# Computed band gaps of selected crystals of space group Imm2

The band gaps shown for the following 7 crystals of space group Imm2 were obtained by calculation, with mBJ as the method and VASP as the code. These calculations start from structures that had already been relaxed with r2SCAN. The mean atomic mass in the table follows from the chemical formula alone.

```
crystal      mean atomic mass (u)  band gap (eV)
YScAlN3                        34            1.5
MgZn2O3                        34            3.3
B3As2P                         36            1.8
MgCd2SeS2                      65            3.0
GaSbTeS2                       77            0.3
ScGeBiTe2S2                    92            0.0
GaIn2Sb3                      111            0.4
```

The largest band gap in the table belongs to MgZn2O3, at 3.3 eV, and the smallest to ScGeBiTe2S2, at 0.0 eV. On the whole, the band gap and the mean atomic mass move in opposite directions: a larger band gap mostly goes with a lower mean atomic mass. One exception is MgCd2SeS2. Its band gap of 3.0 eV is larger than the 1.5 eV of YScAlN3, but its mean atomic mass, 65 u, is higher than that of YScAlN3, 34 u.